We calculated the change in volume per atom and distance to the site's neighbours of 12 point defects in crystals that contain phosphorus with PBEsol, using Quantum ESPRESSO. The table collects the results.

| crystal | crystal structure | defect | change in volume (%) | mean distance to neighbours (Å) |
|---|---|---|---|---|
| B7PN6 | I-4m2 | 7.14% Ge | 5.924 | 1.8075 |
| GaIn2SbP2 | P3m1 | Pb-doped, cell of 24 atoms | 3.054 | 2.7485 |
| Sc3Ir2RuP3 | Amm2 | 16.7% As | 1.626 | 2.5979 |
| Y2PCl3 | P4/mmm | Ge-doped, cell of 24 atoms | 1.349 | 2.8796 |
| GaCuPCl | I2_12_12_1 | 12.5% Zn | 1.008 | 2.2929 |
| Nb2PC | P6_3/mmc | 12.5% As | 0.675 | 2.6094 |
| GaInAsP | R3m | Ge-doped, cell of 32 atoms | −0.067 | 2.4286 |
| CaCd2P2 | P-3m1 | Zn-doped, cell of 30 atoms | −1.166 | 2.7660 |
| Nb4CoP | P4/mcc | B-doped, cell of 24 atoms | −1.531 | 2.5090 |
| PtP2 | Pa-3 | Co-doped, cell of 24 atoms | −2.096 | 2.2546 |
| Ga3In3Sb5P | Pm | 20% Si | −4.617 | 2.5538 |
| Al5GaAs2P4 | Cm | 25% C | −8.631 | 2.0204 |

In this table the change in volume per atom and the distance to the site's neighbours show no clear relation. The change in volume per atom ranges from −8.631 % for Al5GaAs2P4 with 25% C up to 5.924 % for B7PN6 with 7.14% Ge.